Listed below are the maximum atomic spin moment, formation energy and volume per atom of 8 crystals of space group I4/mmm that contain palladium. All values were calculated at the PBE level, with VASP 6.6.1 used throughout.

| crystal | max. spin moment of an atom (μB) | formation energy (eV/atom) | volume per atom (Å³) |
|---|---|---|---|
| Ca2CoPd2As4 | 0.0 | -0.712 | 19.1 |
| Co5Pd3N2 | 1.6 | 0.073 | 11.5 |
| Fe2Pd | 2.8 | 0.022 | 13.3 |
| Fe6Co4NiPd | 2.8 | -0.015 | 11.9 |
| Fe2Pd3Pt2 | 2.9 | -0.079 | 14.6 |
| ZrCr2Pd9 | 3.1 | -0.319 | 15.5 |
| HfCr2Pd9 | 3.1 | -0.333 | 15.4 |
| MnNi2Pd | 3.5 | -0.063 | 12.7 |

The extremes of the volume per atom are given by Ca2CoPd2As4 with 19.1 Å³ at the upper end and by Co5Pd3N2 with 11.5 Å³ at the lower end. A higher formation energy is, in most cases, accompanied by a smaller volume per atom. A departure from this tendency is seen for Fe2Pd and Fe6Co4NiPd. Although the formation energy of Fe2Pd (0.022 eV/atom) is higher than that of Fe6Co4NiPd (-0.015 eV/atom), its volume per atom is larger, at 13.3 Å³ against 11.9 Å³.